We calculated the distance to the site's neighbours and change in volume per atom of 11 point defects in crystals that contain indium with PBE, using VASP. The results are collected in the table.

```
crystal     crystal structure                                           defect  mean distance to neighbours (Å)  change in volume (%)
SrIn2                P6_3/mmc                        Y-doped, cell of 24 atoms                            3.596                -1.938
Sc3In                P6_3/mmc                                         16.7% Pb                            3.225                 0.382
InHg                     R-3m                                           25% Zn                            3.070                -4.625
InPd                   P4/mmm  6.25% Hg, +1% biaxial strain in the (001) plane                            2.925                -0.332
InCuAgPt                 Pmmm                                         12.5% Au                            2.904                 0.773
AlGaIn3Sb5                 Cm                       Cd-doped, cell of 30 atoms                            2.821                -1.001
GaInSbAs                 P3m1                       Al-doped, cell of 32 atoms                            2.619                -1.314
AlIn3As2P2                R3m                                           25% Ge                            2.594                 0.631
In3BiO6                    R3                       Sn-doped, cell of 30 atoms                            2.165                 0.610
Al2GaInN4                 I-4                       Sn-doped, cell of 32 atoms                            2.111                 3.442
Li2InFeO4               I-4m2                       Ti-doped, cell of 32 atoms                            2.016                 0.800
```

On the whole, a larger change in volume per atom goes together with a smaller distance to the site's neighbours in this table. Compare Sc3In with 16.7% Pb with Al-doped GaInSbAs. The change in volume per atom of Sc3In with 16.7% Pb is larger (0.382 % against -1.314 %), while its distance to the site's neighbours is larger (3.225 Å against 2.619 Å), contrary to the tendency. We also find the tendency broken for InCuAgPt with 12.5% Au relative to Sn-doped In3BiO6. Even though the change in volume per atom of InCuAgPt with 12.5% Au is larger (0.773 %, against 0.610 % for Sn-doped In3BiO6), the computed distance to the site's neighbours of InCuAgPt with 12.5% Au, 2.904 Å, is larger than the 2.165 Å obtained for Sn-doped In3BiO6.